# Crystals of three elements, minimum direct gap and elastic constant C11 from calculation

For 8 crystals of three elements, minimum direct gap and elastic constant C11 were computed at the r2SCAN level using the unnamed code and are summarized in the table.

```
crystal	structure	minimum direct gap (eV)	C11 (GPa)
ZrPtSi	half-Heusler	2.164	241.41
ThIn4C4	I4/m	0.855	209.56
GaInP2	P-4m2	1.359	142.32
Zn2CdS3	P6_3mc	2.040	103.92
Cd2HgS3	P3m1	0.759	87.66
Zn2CdTe3	P6_3mc	1.371	71.74
Ag3IBr2	P-3m1	1.369	57.61
CsPbBr3	cubic perovskite	2.048	50.12
```

The minimum direct gap of ZrPtSi, 2.164 eV, is the maximum of the set. The minimum, 0.759 eV, belongs to Cd2HgS3. No correlation between elastic constant C11 and minimum direct gap can be identified from these values.